## Formation energy, volume per atom and density, computed for crystals that contain germanium

We calculated formation energy, volume per atom and density for 10 crystals that contain germanium with PET-MAD-S 1.6, using UPET 0.3.1, and put the results in the table below. The mean atomic mass is fixed by the formula alone and isn't an output of the calculations.

| crystal | formation energy (eV/atom) | volume per atom (Å³) | mean atomic mass (u) | density (g/cm³) |
|---|---|---|---|---|
| Ge3SnTe4 (C2/m) | −0.07 | 28.1 | 106 | 6.257 |
| Ge2Sn (Cm) | 0.04 | 27.1 | 88 | 5.401 |
| Si3Ge5Pb2 (R3m) | 0.19 | 25.4 | 86 | 5.641 |
| MgGeAs2 (P3m1) | −0.24 | 25.3 | 62 | 4.051 |
| Ge2TeS (P4/mmm) | 0.00 | 23.6 | 76 | 5.365 |
| BaScGeH (P-6m2) | −0.70 | 22.9 | 64 | 4.633 |
| SiGe2 (Pm) | 0.00 | 21.9 | 58 | 4.387 |
| Pt8Si7Ge (Pm) | −0.66 | 15.3 | 114 | 12.401 |
| W2MoSiGe5 (C2) | 0.03 | 14.6 | 95 | 10.769 |
| Si3GeC2 (Cm) | 0.13 | 13.1 | 30 | 3.829 |

In most cases, a crystal with a higher mean atomic mass also has a higher density. Ge3SnTe4 and W2MoSiGe5 don't follow the trend. The mean atomic mass of Ge3SnTe4 is 106 u, that of W2MoSiGe5 95 u, yet Ge3SnTe4 has the lower density: 6.257 g/cm³ against 10.769 g/cm³. Even though the atoms of Ge3SnTe4 are heavier, it is the less dense of the two, because they take up more room: 28.1 Å³ per atom against 14.6 Å³ for W2MoSiGe5. Pt8Si7Ge has the highest density here, 12.401 g/cm³. At the other end is Si3GeC2, with 3.829 g/cm³.